# Point defects in crystals that contain oxygen: distance to the site's neighbours, change in volume per atom, substitution energy and gap between filled and empty levels

This table holds calculated distance to the site's neighbours, change in volume per atom, substitution energy and gap between filled and empty levels for 8 point defects in crystals that contain oxygen. The method is r2SCAN, the unnamed program.

```
crystal    crystal structure                      defect  mean distance to neighbours (Å)  change in volume (%)  substitution energy (eV)  gap between filled and empty levels (eV)
TiO2                P4_2/mnm  Lu-doped, cell of 24 atoms                            2.158                  4.99                      1.68                                       0.0
CaCdC2O6                 R-3  Lu-doped, cell of 40 atoms                            2.233                  1.16                      1.19                                       0.0
Na2BiSbO4                 C2   F-doped, cell of 32 atoms                            2.300                 -0.37                     -0.47                                       0.0
Ba2NbGaO6             P4/mmm   F-doped, cell of 40 atoms                            2.227                  0.35                     -0.92                                       0.0
Mg2ZnCdO4               P3m1   F-doped, cell of 32 atoms                            2.226                  1.75                     -0.14                                       0.0
Cu2O                   Pn-3m  Re-doped, cell of 24 atoms                            1.893                  0.90                      3.43                                       0.3
SrTiO3                I4/mcm  Ru-doped, cell of 40 atoms                            2.733                 -1.14                      8.77                                       0.8
Y2O3                    Ia-3  Pd-doped, cell of 40 atoms                            2.197                 -1.22                      9.51                                       1.2
```

In most cases, the crystals with the larger gap between filled and empty levels also have the higher substitution energy. The substitution energy ranges from -0.92 eV for F-doped Ba2NbGaO6 to 9.51 eV for Pd-doped Y2O3. All defects are neutral. Their energies assume that atoms are exchanged with the pure elements.